# Crystals that contain nickel: densities of states near the Fermi level from calculation

The table lists the calculated densities of states near the Fermi level of 9 crystals that contain nickel, obtained at the LDA level with FLEUR MaX-R8.1. The calculations started from structures that had already been relaxed with PBEsol. The mean atomic mass in the table was not a result of the calculations. It followed directly from the chemical formula.

```
crystal     structure  mean atomic mass (u)  DOS within 0.2 eV of the Fermi level (states/eV per atom)
NiAuSn8          C222                 120.5                                                      0.397
HfNi             Cmcm                 118.6                                                      0.634
FeNi3B2          Fmm2                  42.3                                                      0.798
Ni2PdRuGe4         Pm                  76.9                                                      0.320
Al2CoNi        P4/mmm                  42.9                                                      0.575
ScNi5          P6/mmm                  56.4                                                      1.234
Ni4Si3Ge           Pm                  49.0                                                      0.275
NiPdSi2        P2_1/m                  55.3                                                      0.310
Al3NiRu3           Cm                  63.3                                                      0.691
```

Across these crystals, the density of states near the Fermi level and the mean atomic mass appeared to vary independently. Among these crystals, ScNi5 had the highest density of states near the Fermi level, at 1.234 states/eV per atom, and Ni4Si3Ge the lowest, at 0.275 states/eV per atom.